## A computational survey of mean nearest-neighbour distance and shear modulus in elemental crystals

The table lists the mean nearest-neighbour distance and shear modulus of 10 elemental crystals, calculated at the PW91 level with GPAW.

```
crystal       mean nearest-neighbour distance (Å)  shear modulus (GPa)
Li (bcc)                                    2.983                    4
Au (fcc)                                    2.954                   18
Ir (fcc)                                    2.737                  219
Sn (diamond)                                2.870                   21
Si (diamond)                                2.369                   63
Mo (bcc)                                    2.737                  115
Rh (fcc)                                    2.717                  147
Te (P3_221)                                 2.887                   15
Nb (bcc)                                    2.860                   23
Fe (bcc)                                    2.460                   84
```

A larger mean nearest-neighbour distance is, for the most part, accompanied by a lower shear modulus. One departure from the trend concerns Ir and Si: the mean nearest-neighbour distance of Ir is larger (2.737 Å versus 2.369 Å), yet its shear modulus (219 GPa) is higher than that of Si (63 GPa). The largest mean nearest-neighbour distance in the table, 2.983 Å, belongs to Li, and the smallest, 2.369 Å, to Si.